Crystals of space group P4mm: calculated mean nearest-neighbour distance and minimum direct gap

I calculated mean nearest-neighbour distance and minimum direct gap for 10 crystals of space group P4mm with LDA, using GPAW 26.7.0. The results are collected in the table below.

\begin{tabular}{lrr}
\hline
crystal & mean nearest-neighbour distance (Å) & minimum direct gap (eV) \\
\hline
Sr2TiSnO6 & 2.077 & 3.29 \\
LiNbO3 & 1.899 & 2.66 \\
NaNbO3 & 1.999 & 2.62 \\
SnPbO3 & 2.110 & 2.62 \\
PbZrO3 & 2.104 & 2.55 \\
BaTiO3 & 2.084 & 2.10 \\
Na2Li2TeSe & 2.728 & 2.01 \\
PbTiO3 & 1.990 & 1.92 \\
ZnPbO2 & 2.064 & 1.60 \\
GeSnO2 & 2.093 & 1.58 \\
\hline
\end{tabular}

Within this set, the minimum direct gap does not follow the mean nearest-neighbour distance in any recognizable manner. With mean nearest-neighbour distances of 2.077 Å and 2.093 Å, Sr2TiSnO6 and GeSnO2 are nearly alike in this respect, but not in minimum direct gap, which is 3.29 eV and 1.58 eV. Of all the crystals, Sr2TiSnO6 has the largest minimum direct gap, at 3.29 eV, and GeSnO2 has the smallest, at 1.58 eV.